Calculations with PET-MAD-S 1.6, carried out in UPET, provided the bulk modulus, elastic constant C11 and volume per atom of the 9 crystals of space group R3m that contain carbon given in the table.

| crystal | bulk modulus (GPa) | C11 (GPa) | volume per atom (Å³) |
|---|---|---|---|
| Hf2Nb2VC5 | 246 | 467.15 | 11.267 |
| HfVCN | 253 | 465.12 | 10.413 |
| WMoC | 298 | 456.15 | 12.264 |
| HfTa2MoC4 | 256 | 448.62 | 11.185 |
| VWCN | 274 | 432.25 | 9.686 |
| NbSi3C4 | 204 | 413.64 | 11.258 |
| TiWSiC | 202 | 297.21 | 12.883 |
| TiAlWC | 152 | 273.41 | 13.419 |
| Si5Ge5Sn2C2 | 84 | 142.31 | 19.817 |

In general, a larger volume per atom is accompanied by a lower bulk modulus. One deviation from the trend is found when WMoC is compared with HfVCN: with a larger volume per atom (12.264 Å³ against 10.413 Å³), WMoC nevertheless has a bulk modulus that is higher (298 GPa against 253 GPa). Of the crystals listed, Si5Ge5Sn2C2 has the largest volume per atom (19.817 Å³) and VWCN the smallest volume per atom (9.686 Å³). Among the crystals in the table, 3 contain silicon. Their mean volume per atom is 14.653 Å³, while that of the others is 11.372 Å³.